### Calculated minimum optical phonon frequency and volume per atom of crystals of space group P4/nmm

This page collects calculated minimum optical phonon frequency and volume per atom for 9 crystals of space group P4/nmm. The calculations were carried out in UPET at the PET-OMAD-S level. The mean atomic mass column is obtained from the formula alone, not from the calculations.

```json
[
  {"crystal": "ZrVN", "min. optical phonon at Γ (cm⁻¹)": 157.84, "mean atomic mass (u)": 52.1, "volume per atom (Å³)": 12.49},
  {"crystal": "ZrSiS", "min. optical phonon at Γ (cm⁻¹)": 129.69, "mean atomic mass (u)": 50.5, "volume per atom (Å³)": 16.56},
  {"crystal": "TaSiGe", "min. optical phonon at Γ (cm⁻¹)": 101.27, "mean atomic mass (u)": 93.9, "volume per atom (Å³)": 15.84},
  {"crystal": "Mg2Ge", "min. optical phonon at Γ (cm⁻¹)": 96.21, "mean atomic mass (u)": 40.4, "volume per atom (Å³)": 20.23},
  {"crystal": "BaAl2", "min. optical phonon at Γ (cm⁻¹)": 79.67, "mean atomic mass (u)": 63.8, "volume per atom (Å³)": 28.02},
  {"crystal": "HfPdGe", "min. optical phonon at Γ (cm⁻¹)": 75.15, "mean atomic mass (u)": 119.2, "volume per atom (Å³)": 17.65},
  {"crystal": "PdWGe", "min. optical phonon at Γ (cm⁻¹)": 74.46, "mean atomic mass (u)": 121.0, "volume per atom (Å³)": 15.71},
  {"crystal": "TaWGe", "min. optical phonon at Γ (cm⁻¹)": 65.01, "mean atomic mass (u)": 145.8, "volume per atom (Å³)": 16.13},
  {"crystal": "PbSnS2", "min. optical phonon at Γ (cm⁻¹)": -39.88, "mean atomic mass (u)": 97.5, "volume per atom (Å³)": 24.67}
]
```

When the crystals are compared by mean atomic mass, those with the higher values are mostly found to have a lower minimum optical phonon frequency. ZrVN and Mg2Ge go against this. Although the mean atomic mass of ZrVN (52.1 u) is higher than that of Mg2Ge (40.4 u), a higher minimum optical phonon frequency is obtained for ZrVN: 157.84 cm⁻¹ against 96.21 cm⁻¹.

Imaginary phonon frequencies are given as negative values in this table, and their presence indicates that the structure is not stable as it stands.